# Band gap and lattice parameter a of crystals of space group P3m1 that contain tellurium

For 13 crystals of space group P3m1 that contain tellurium, the band gap and lattice parameter a below were calculated with PBE in the unnamed plane-wave code. Whether every crystal listed can be made is not settled by these calculations. Some are known only on paper.

```
crystal,band gap (eV),a (Å)
CdSnTeSe,0.000,4.9587
Mg2Zn2TeSe3,0.699,4.2187
GeSn2Te2Se,0.383,4.3381
AuGe2SbTe5,0.000,4.2579
FeCuTeO,0.000,3.5283
Cd2TeSe,0.174,4.5305
ZnBe3Hg2Te6,0.579,4.2623
Cd6TeSe4S,0.000,4.3992
Zn6TeSe4S,0.337,4.0693
Sn3Te2S,0.000,4.4003
Hg6TeSe4S,0.000,4.4387
PtTeSe,0.000,3.9520
ZnPbTeSe,0.735,4.1893
```

Across these entries, lattice parameter a and band gap vary without a clear connection. The 3 crystals that contain cadmium have a mean lattice parameter a of 4.6295 Å, the others one of 4.1655 Å.